The following table gives the calculated substitution energy and distance to the site's neighbours of 11 aluminium-doped crystals. The calculations were carried out with PBEsol in CP2K 2026.2.

```
crystal    crystal structure                                                                defect  substitution energy (eV)  mean distance to neighbours (Å)
Hg2TeSe                  R3m                                            Al-doped, cell of 28 atoms                    −0.704                             2.61
Ga2BiSe4              P4/nnc                                            Al-doped, cell of 28 atoms                    −0.675                             2.43
SiGe2Sn                  R3m                                            Al-doped, cell of 28 atoms                    −0.118                             2.47
CdSnSb2                I-42d  Al-doped, +0.75% biaxial strain in the (001) plane, cell of 32 atoms                    −0.036                             2.73
Ba3LiN              P6_3/mmc                                            Al-doped, cell of 30 atoms                     0.072                             4.06
Ge                      Ia-3                                            Al-doped, cell of 32 atoms                     0.075                             2.53
MgZrN2                  R-3m                                            Al-doped, cell of 28 atoms                     0.233                             2.18
ZnCdSeS                  R3m                                            Al-doped, cell of 32 atoms                     0.379                             2.36
Si2GeSn                 Pmm2                                            Al-doped, cell of 24 atoms                     0.394                             2.63
HgZnTe2                  R3m                                            Al-doped, cell of 28 atoms                     0.765                             2.71
ScZrAgSe4               Imma                                            Al-doped, cell of 28 atoms                     2.505                             2.59
```

The distance to the site's neighbours ranges from 2.18 Å for Al-doped MgZrN2 to 4.06 Å for Al-doped Ba3LiN. The substitution energy and the distance to the site's neighbours do not appear to be related in any clear way for the crystals listed here. Only neutral defects are considered, and the atoms added or removed are exchanged with the pure elements.